### Transverse speed of sound, elastic constant C13, elastic constant C12 and elastic constant C44 of crystals of space group I-4m2, calculated values

The table lists the transverse speed of sound, elastic constant C13, elastic constant C12 and elastic constant C44 of 6 crystals of space group I-4m2, calculated with PET-OMAD-S in UPET 0.3.1.

```
crystal     transverse speed of sound (km/s)  C13 (GPa)  C12 (GPa)  C44 (GPa)
AlIn4P5                                 2.72      54.67         33       43.6
Hg5Se4S                                 1.30      46.58         32       21.1
SrZnCuGe2                               2.33      47.08         28       30.2
AlIn6As7                                2.21      43.82         25       34.7
Al2GaSbAs2                              2.71      44.92         25       42.3
ZnHg2Te3                                1.43      37.54         24       21.8
```

The transverse speed of sound spans from 1.30 km/s for Hg5Se4S to 2.72 km/s for AlIn4P5. Where the elastic constant C44 is higher, the transverse speed of sound is usually higher too. AlIn6As7 departs from this trend. Its elastic constant C44 is higher than that of SrZnCuGe2 (34.7 GPa against 30.2 GPa), yet its transverse speed of sound is lower (2.21 km/s against 2.33 km/s). Separating the 3 crystals that contain aluminium from the rest gives a mean transverse speed of sound of 2.55 km/s for this group and 1.69 km/s for the remainder.